The table listed the band gaps of 7 crystals of space group I4/m that contain oxygen, calculated with PW91 in FLEUR. The geometries used here came from an earlier relaxation with PBEsol. Mean atomic masses were taken from the composition given by each formula and were not part of the calculated results. PW91 usually gives band gaps smaller than those measured, and this was expected to apply here as well.

```json
[
  {"crystal": "ZrTiPb2O6", "band gap (eV)": 2.10, "mean atomic mass (u)": 65},
  {"crystal": "Sr2TiPbO6", "band gap (eV)": 1.76, "mean atomic mass (u)": 53},
  {"crystal": "Sr2HfTiO6", "band gap (eV)": 2.80, "mean atomic mass (u)": 50},
  {"crystal": "Sr2ZrSnO6", "band gap (eV)": 4.22, "mean atomic mass (u)": 48},
  {"crystal": "Sr2TiSnO6", "band gap (eV)": 3.08, "mean atomic mass (u)": 44},
  {"crystal": "Sr2TiNbO6", "band gap (eV)": 0.00, "mean atomic mass (u)": 41},
  {"crystal": "Sr2ZrTiO6", "band gap (eV)": 2.73, "mean atomic mass (u)": 41}
]
```

Sorting the crystals by band gap left their values of mean atomic mass without any clear pattern. Divided into the 3 crystals that contain zirconium and the remaining ones, the table gave mean values of band gap of 3.02 eV and 1.91 eV. The largest band gap was calculated for Sr2ZrSnO6, at 4.22 eV, and the smallest band gap for Sr2TiNbO6, at 0.00 eV.